## A comparison of band gaps in crystals that contain tin

Using GPAW with PBE, the band gaps were calculated for 13 crystals that contain tin, and the results are collected in the table below. For the relaxation of the crystal structures, r2SCAN was used, a different method from the one behind these values. The mean atomic mass does not come from the calculations, since it is fixed by the chemical formula. The band gaps from PBE are usually below the measured band gaps. Whether all of these crystals can be made is not something these calculations can show. Some of them exist only on paper.

<table>
<tr><th>crystal</th><th>structure</th><th>mean atomic mass (u)</th><th>band gap (eV)</th></tr>
<tr><td>Si2GeSnO8</td><td>Immm</td><td>31.29</td><td>2.36</td></tr>
<tr><td>Sr2TiSnO6</td><td>P4/mmm</td><td>43.78</td><td>1.96</td></tr>
<tr><td>SrSnO3</td><td>Cmcm</td><td>50.87</td><td>2.48</td></tr>
<tr><td>WSnO5</td><td>I4mm</td><td>54.65</td><td>2.20</td></tr>
<tr><td>Sr3HfSn2O9</td><td>P4/mmm</td><td>54.85</td><td>2.07</td></tr>
<tr><td>Si2Sn</td><td>I-4m2</td><td>58.29</td><td>0.27</td></tr>
<tr><td>Ba3SrSn2O8</td><td>Amm2</td><td>61.79</td><td>2.81</td></tr>
<tr><td>HfSn3S8</td><td>R-3m</td><td>65.92</td><td>0.75</td></tr>
<tr><td>HfSnPb2O6</td><td>P4mm</td><td>80.76</td><td>2.43</td></tr>
<tr><td>SnSe</td><td>rock salt</td><td>98.84</td><td>0.00</td></tr>
<tr><td>GeSnPb3C3</td><td>Pmm2</td><td>106.12</td><td>0.00</td></tr>
<tr><td>Ge2SnPb</td><td>R3m</td><td>117.79</td><td>0.00</td></tr>
<tr><td>Ge4SnPb3</td><td>I-42m</td><td>128.85</td><td>0.00</td></tr>
</table>

For the crystals that contain oxygen, 7 in total, the mean band gap is 2.33 eV. For the rest it is 0.17 eV. When the crystals are compared, those with a larger band gap usually show a lower mean atomic mass, though there may be exceptions. Ba3SrSn2O8 departs from this tendency: its band gap is larger than that of Sr2TiSnO6 (2.81 eV against 1.96 eV), yet its mean atomic mass is higher (61.79 u against 43.78 u).